**Calculated refractive index and volume per atom of crystals of four elements**

For 7 crystals of four elements, the table reports the refractive index and volume per atom as calculated with PBEsol in the unnamed plane-wave code.

| crystal | structure | long-wavelength refractive index | volume per atom (Å³) |
|---|---|---|---|
| Lu2MgHfO6 | R3 | 2.054 | 12.320 |
| BaZr2PbO6 | I-42m | 2.416 | 14.248 |
| Ba2ZrSnO6 | Fm-3m | 2.164 | 14.276 |
| Cu2B2SeS3 | C2 | 3.007 | 14.402 |
| BeAg2GeS4 | I-4 | 2.801 | 19.201 |
| Cs2PtCl5F | I4mm | 1.748 | 28.561 |
| K2AlInTe4 | I-42m | 2.712 | 32.262 |

- Of all entries, Cu2B2SeS3 has the highest refractive index (3.007) and Cs2PtCl5F the lowest refractive index (1.748).
- No clear pattern connects the volumes per atom in this table with the refractive indices.
- With volumes per atom of 14.248 Å³ and 14.402 Å³, BaZr2PbO6 and Cu2B2SeS3 are close in volume per atom. Their refractive indices, 2.416 and 3.007, are not.